Computed densities of states near the Fermi level for crystals that contain cobalt

The following table gives the densities of states near the Fermi level of 18 crystals that contain cobalt, as calculated with LDA in FLEUR. The calculations used structures that had previously been relaxed with PBEsol. Values of the mean atomic mass were taken from the chemical formula and did not come from the calculations.

```
crystal       structure  mean atomic mass (u)  DOS within 0.2 eV of the Fermi level (states/eV per atom)
Li2CoGeO4          P2/m                  26.2                                                        0.4
Fe5Co3Ni2        P4/mmm                  57.3                                                        1.1
Ti3Co3SiGe2         P-6                  54.9                                                        0.8
Co5Pd               R32                  66.8                                                        0.9
CoRuMo4            R-3m                  90.6                                                        1.4
Co2IrSi6          P-3m1                  53.2                                                        0.3
MnCoRhGe          F-43m                  72.4                                                        0.4
CoCu6Pt           P-6m2                  79.4                                                        0.8
CoMo3             Pm-3n                  86.7                                                        1.3
Co2RuSi3         P4/mmm                  50.5                                                        0.5
ZrCoNiSi2         I-4m2                  53.0                                                        0.8
VCo2Si6           P-3m1                  37.5                                                        0.4
CoNiO2             R-3m                  37.4                                                        0.6
Co3Cu3Pt2          P4mm                  94.7                                                        0.9
Co3Mo        Cu3Au type                  68.2                                                        1.0
MnFe3CoPd3        P-4m2                  75.1                                                        0.9
CoB           NiAs type                  34.9                                                        0.2
ScCo2Si2         I4/mmm                  43.8                                                        0.5
```

Of the crystals in the table, CoRuMo4 had the highest density of states near the Fermi level, at 1.4 states/eV per atom, and CoB the lowest, at 0.2 states/eV per atom. In most cases, a higher density of states near the Fermi level was accompanied by a higher mean atomic mass. A comparison of ZrCoNiSi2 and MnCoRhGe gave a contrary result: ZrCoNiSi2 had a higher density of states near the Fermi level (0.8 states/eV per atom, against 0.4 states/eV per atom for MnCoRhGe), but its mean atomic mass was lower (53.0 u, against 72.4 u). Fe5Co3Ni2 and CoCu6Pt also departed from the tendency: the density of states near the Fermi level of Fe5Co3Ni2 was higher (1.1 states/eV per atom compared with 0.8 states/eV per atom), but its mean atomic mass (57.3 u) was lower than the mean atomic mass of CoCu6Pt (79.4 u). The 3 crystals that contain molybdenum had a mean density of states near the Fermi level of 1.2 states/eV per atom, against 0.6 states/eV per atom for the others.